Calculated with PBEsol in Quantum ESPRESSO, the maximum zone-centre phonon frequency without LO shift, minimum direct gap and electronic permittivity of 11 crystals of space group R-3m that contain oxygen are collected in the table below.

| crystal | max. phonon at Γ, no LO shift (cm⁻¹) | minimum direct gap (eV) | electronic relative permittivity |
|---|---|---|---|
| LiAlO2 | 715 | 6.469 | 3.1 |
| Al3NO3 | 869 | 4.126 | 3.6 |
| LaOF | 453 | 4.260 | 3.7 |
| BaHgO2 | 642 | 2.695 | 3.7 |
| SrHgO2 | 653 | 2.859 | 3.8 |
| NaScO2 | 529 | 4.722 | 3.9 |
| RbScO2 | 516 | 3.636 | 4.1 |
| Ba2SO | 292 | 1.990 | 4.9 |
| B6O | 1146 | 1.840 | 5.8 |
| NaCu3O2 | 672 | 1.336 | 6.1 |
| NaRhO2 | 514 | 1.365 | 6.8 |

There is no evident trend linking electronic permittivity to maximum zone-centre phonon frequency without LO shift in the data below. Close in maximum zone-centre phonon frequency without LO shift (516 cm⁻¹ vs. 514 cm⁻¹), RbScO2 and NaRhO2 still differ clearly in electronic permittivity: 4.1 against 6.8.